For 8 crystals that contain silver, density and volume per atom were calculated with r2SCAN using the unnamed plane-wave code and are tabulated below.

```
crystal,density (g/cm³),volume per atom (Å³)
GaAgHg2Te4 (I-42m),6.8,33.0
CdAg2 (R-3m),9.9,18.3
AgSn (NiAs type),8.1,23.1
AgBr (wurtzite),5.1,30.5
Al4NiAgPt2 (Amm2),9.8,14.1
Cs2YAgBr6 (Fm-3m),4.4,35.7
Ti3Co4Ag (C2/m),7.9,12.8
Cs2InAgBr3Cl3 (Fmm2),4.4,31.5
```

The mean density is 4.6 g/cm³ among the 3 crystals that contain bromine and 8.5 g/cm³ among the others. In most cases a crystal with a higher density has a smaller volume per atom.

CdAg2 is an exception: its density is higher than that of Ti3Co4Ag (9.9 g/cm³ against 7.9 g/cm³), yet its volume per atom is larger (18.3 Å³ against 12.8 Å³). Despite a larger volume per atom, CdAg2 is denser than Ti3Co4Ag. Its atoms weigh 109.4 u on average, those of Ti3Co4Ag 60.9 u, and this explains the difference.